We calculated the mean nearest-neighbour distance and maximum zone-centre phonon frequency without LO shift of 8 crystals that contain tantalum using PBEsol as implemented in CP2K, and the results are collected in the following table. The mean atomic mass requires no calculation, as it is fixed by the chemical formula.

```
crystal,structure,mean atomic mass (u),mean nearest-neighbour distance (Å),"max. phonon at Γ, no LO shift (cm⁻¹)"
Ta2Ag,Fmmm,157,2.79,177.15
Ta2Te5,I4/mmm,143,2.64,242.08
TaC,rock salt,96,2.22,570.52
TaC,WC type,96,2.26,521.56
TaFePb2O6,Fm-3m,75,2.15,807.53
TiTaCN,P4/mmm,64,2.16,626.00
Ta2O5,Cmmm,63,1.92,845.14
TaNbS8,P422,53,2.27,378.73
```

The maximum zone-centre phonon frequency without LO shift ranges from 177.15 cm⁻¹ for Ta2Ag to 845.14 cm⁻¹ for Ta2O5. The ranking by maximum zone-centre phonon frequency without LO shift is the ranking by mean nearest-neighbour distance turned around, for every crystal in the table.